**The formation energy, volume per atom and band gap of crystals of space group Ima2 that contain sulfur**

Here we compare 12 crystals of space group Ima2 that contain sulfur by their formation energy, volume per atom and band gap. The values are not measured but calculated, with PBEsol in VASP.

```
crystal       formation energy (eV/atom)  volume per atom (Å³)  band gap (eV)
Ga2TeS                            -0.317                 23.40           0.00
CdHgS2                            -0.394                 25.16           0.15
CS2                                0.551                 19.01           1.55
NbAgSO2                           -1.508                 14.97           1.07
Pb2TeS                            -0.283                 28.94           0.00
Hg2TeS                             0.088                 24.50           0.00
Lu2SO2                            -3.040                 16.10           2.20
Zn2SeS                            -0.729                 20.79           1.49
MgZn2HgSe2S2                      -0.712                 23.14           0.94
CdHgSeS                           -0.380                 26.85           0.00
GaBSO2                            -1.573                 13.35           1.57
In2TeS                            -0.318                 27.72           0.00
```

Compare Ga2TeS and MgZn2HgSe2S2. Their volume per atom is almost equal, at 23.40 Å³ and 23.14 Å³, whereas the band gap is 0.00 eV for the one and 0.94 eV for the other. By and large, the band gap falls as the volume per atom rises in this table, so that a larger volume per atom usually means a smaller band gap. Compare CdHgS2 with Ga2TeS. The volume per atom of CdHgS2 is 25.16 Å³, that of Ga2TeS 23.40 Å³, and yet the band gap of CdHgS2 (0.15 eV) is larger than that of Ga2TeS (0.00 eV). Dividing the table into the 3 crystals that contain oxygen and those that do not gives mean band gap values of 1.61 eV and 0.46 eV respectively.

The calculations leave open whether each of these crystals can be made, and some of them have so far existed only on paper.